A look at band gap, energy above the bulk and effective hole mass in sheets that contain selenium

Calculations with PBE+D3(BJ), run in GPAW, supplied the band gap, energy above the bulk and effective hole mass of the 6 sheets that contain selenium collected in the table below.

```
crystal,form,band gap (eV),energy above the bulk (J/m²),hole mass (mₑ)
Mo4Se5S3,2 layers,1.1,0.554,1.21
Mo2SeS3,single layer,1.7,0.537,0.62
HfPtSe3S,4 layers,0.3,0.514,0.45
ZrHfSe4,single layer,0.4,0.439,0.17
Sn5SeS9,2 layers,1.1,0.344,0.47
Sn2SeS3,single layer,1.1,0.328,0.47
```

As a rule, crystals with a larger band gap here also have a larger effective hole mass, though the pattern is not without exceptions. Not every crystal follows suit. Although Mo2SeS3 exceeds Mo4Se5S3 in band gap, with 1.7 eV against 1.1 eV, its effective hole mass of 0.62 mₑ is smaller than that of Mo4Se5S3, which is 1.21 mₑ. Of all the crystals listed, Mo2SeS3 has the largest band gap, namely 1.7 eV, and HfPtSe3S the smallest, namely 0.3 eV.